Band gap and effective electron mass, calculated for crystals of space group P4/mmm that contain oxygen

We calculated band gap and effective electron mass for 9 crystals of space group P4/mmm that contain oxygen with PW91, running VASP 6.6.1. The values follow. Relaxation of the structures was done earlier, with PBE. Mean atomic mass needs no calculation and is derived from the formula. Measured band gaps are usually larger than those calculated with PW91.

```
crystal      mean atomic mass (u)  band gap (eV)  electron mass (mₑ)
NaCa2Nb3O10                    34           1.55               0.462
SrCaZr2O6                      41           3.30               0.517
LuYSc2O6                       45           2.50               0.544
SrCaSn2O6                      46           1.22               0.194
LuYGa2O6                       50           2.87               0.505
NaCa2Ta3O10                    50           2.24               0.428
Ba2ZrTiO6                      51           2.16               0.634
BaCaSn2O6                      51           0.90               0.175
CaSn2PbO6                      58           1.26               0.227
```

At the ends of the band gap range stand BaCaSn2O6, with 0.90 eV, and SrCaZr2O6, with 3.30 eV. Crystals with a larger band gap mostly have a larger effective electron mass as well. The tendency fails for LuYGa2O6 and Ba2ZrTiO6: band gap 2.87 eV against 2.16 eV, effective electron mass 0.505 mₑ against 0.634 mₑ. The crystal with the larger band gap, LuYGa2O6, has the smaller effective electron mass. Averaged over the 3 crystals that contain tin, the band gap is 1.13 eV, against 2.44 eV for the rest.